# Calculated values of volume per atom, formation energy, density and minimum direct gap for crystals of three elements

This table collects our r2SCAN+D3(BJ)-ATM results for the volume per atom, formation energy, density and minimum direct gap of 20 crystals of three elements. We run all calculations in the unnamed plane-wave code.

```
crystal    structure  volume per atom (Å³)  formation energy (eV/atom)  density (g/cm³)  minimum direct gap (eV)
AlGa2As3        Imm2                  22.5                      −0.498             4.80                     1.55
NbAsO4           P-1                  13.5                      −2.203             4.74                     2.61
LiInTe2        I-42d                  32.7                      −0.768             4.78                     1.96
SrHfO3          Pnma                  13.6                      −3.696             7.69                     4.79
InCuTe2        P-4m2                  29.9                      −0.340             6.01                     0.36
H16Se2C11        P-1                   9.5                      −0.078             1.85                     1.72
LaNbO4         P-4m2                  12.5                      −3.077             6.54                     2.42
ZrSO          P4/nmm                  13.7                      −2.858             5.64                     1.16
CdGeAs2        I-42d                  24.9                      −0.139             5.57                     0.17
SrCaO2        P4/mmm                  15.4                      −3.105             4.29                     3.85
Cd5Te4Se         R3m                  33.4                      −0.565             5.72                     0.86
LiScO2      P6_3/mmc                  12.4                      −3.104             2.82                     4.38
CuSbCl4         C2/m                  24.8                      −0.784             3.64                     0.78
Al3InO6          R-3                   9.5                      −2.892             5.13                     4.65
Cs2PtBr6       Fm-3m                  33.8                      −1.421             5.13                     1.56
Zn3CdTe4       P-4m2                  29.7                      −0.532             5.72                     1.60
Si2CO6          C222                  11.5                      −2.251             2.65                     6.84
LiNbS3           R3c                  19.1                      −1.177             3.40                     1.22
MgGeN2        Pna2_1                  11.6                      −0.778             4.45                     3.40
HfTiO4        P2_1/c                  11.4                      −3.542             7.05                     2.56
```

Sorting the rows by formation energy shows that the minimum direct gap mostly drops along the way, so a higher formation energy tends to mean a smaller minimum direct gap. H16Se2C11 and CuSbCl4 go against this tendency: H16Se2C11 has the higher formation energy (−0.078 eV/atom against −0.784 eV/atom), yet its minimum direct gap is larger, 1.72 eV against 0.78 eV. The minimum direct gap is largest for Si2CO6, at 6.84 eV, and smallest for CdGeAs2, at 0.17 eV. For the remaining crystals the mean minimum direct gap is 1.38 eV, while for the 9 that contain oxygen it is 3.70 eV. The formation energy of ZrSO is −2.858 eV/atom and that of Al3InO6 is −2.892 eV/atom, almost the same, yet the minimum direct gap differs clearly, 1.16 eV against 4.65 eV.